All values in the following table come from LDA calculations in CP2K and give the distance to the site's neighbours, change in volume per atom and density of states near the Fermi level of 7 point defects in crystals that contain germanium.

| crystal | crystal structure | defect | mean distance to neighbours (Å) | change in volume (%) | DOS within 0.4 eV of the Fermi level (states/eV per atom) |
|---|---|---|---|---|---|
| Ge2Sn | P3m1 | B-doped, cell of 24 atoms | 2.176 | −3.866 | 0.12 |
| Si2GeC | Cmm2 | 25% As | 2.345 | −0.502 | 0.14 |
| Si4GeSn3 | P-43m | 25% Ga | 2.542 | 1.428 | 0.31 |
| Si4Ge3C | R3m | 25% In | 2.600 | 6.368 | 0.18 |
| GeSn | P3m1 | In-doped, cell of 24 atoms | 2.711 | −0.373 | 0.12 |
| Ti4Ni4Si3Ge | Pm | 12.5% Sc | 2.712 | 1.424 | 0.57 |
| GaGe2SbTe5 | P3m1 | 12.5% In | 2.977 | 0.856 | 0.31 |

Looking at the change in volume per atom, the values span from −3.866 % for B-doped Ge2Sn to 6.368 % for Si4Ge3C with 25% In. The change in volume per atom and the density of states near the Fermi level broadly move together here, with a larger change in volume per atom typically paired with a higher density of states near the Fermi level.

Si4Ge3C with 25% In and Ti4Ni4Si3Ge with 12.5% Sc break the pattern: Si4Ge3C with 25% In has the larger change in volume per atom of the two (6.368 % versus 1.424 %), and still its density of states near the Fermi level (0.18 states/eV per atom) is lower than that of Ti4Ni4Si3Ge with 12.5% Sc (0.57 states/eV per atom). If we separate out the 4 crystals that contain silicon, their mean change in volume per atom is 2.179 %, against −1.128 % for the remainder of the table.